# Computed substitution energy, density of states near the Fermi level and distance to the site's neighbours of point defects in crystals that contain carbon

We calculated substitution energy, density of states near the Fermi level and distance to the site's neighbours for 10 point defects in crystals that contain carbon. The method was PBEsol and the program was VASP 6.6.1. The results are collected in the table below.

| crystal | crystal structure | defect | substitution energy (eV) | DOS within 0.4 eV of the Fermi level (states/eV per atom) | mean distance to neighbours (Å) |
|---|---|---|---|---|---|
| WSiC2 | P3m1 | N-doped, cell of 36 atoms | −1.604 | 0.3 | 1.93 |
| Si4PbC5 | P3m1 | N-doped, cell of 30 atoms | −0.504 | 0.1 | 1.95 |
| VC | rock salt | N-doped, cell of 32 atoms | −1.458 | 0.5 | 2.11 |
| Ti2AlC | P6_3/mmc | Ta-doped, cell of 32 atoms | 0.124 | 0.4 | 2.12 |
| TaNbC2 | P4/mmm | Cr-doped, cell of 32 atoms | 1.944 | 0.4 | 2.16 |
| Si6GeC5 | Pmm2 | In-doped, cell of 48 atoms | 2.406 | 0.1 | 2.16 |
| Ge2PbC3 | P3m1 | Sn-doped, cell of 24 atoms | 0.424 | 0.2 | 2.18 |
| ZrC | rock salt | Ta-doped, cell of 32 atoms | 0.191 | 0.2 | 2.27 |
| Ti4C3N | Pm-3m | S-doped, cell of 32 atoms | 2.161 | 0.3 | 2.29 |
| Hf3CN2 | P-3m1 | S-doped, cell of 24 atoms | 2.717 | 0.3 | 2.44 |

Most crystals with a larger distance to the site's neighbours also have a higher substitution energy. This is a tendency, not a strict rule. Ta-doped ZrC and In-doped Si6GeC5 go against this tendency. Ta-doped ZrC has the larger distance to the site's neighbours of the two (2.27 Å and 2.16 Å), but its substitution energy of 0.191 eV is lower than that of In-doped Si6GeC5, which is 2.406 eV. A useful pair is Ta-doped ZrC and S-doped Ti4C3N. Their distance to the site's neighbours is almost equal (2.27 Å and 2.29 Å), but the substitution energy is 0.191 eV for Ta-doped ZrC and 2.161 eV for S-doped Ti4C3N. The defects have no charge. When atoms are added or removed, they are exchanged with the pure elements, and the energies are given on that basis.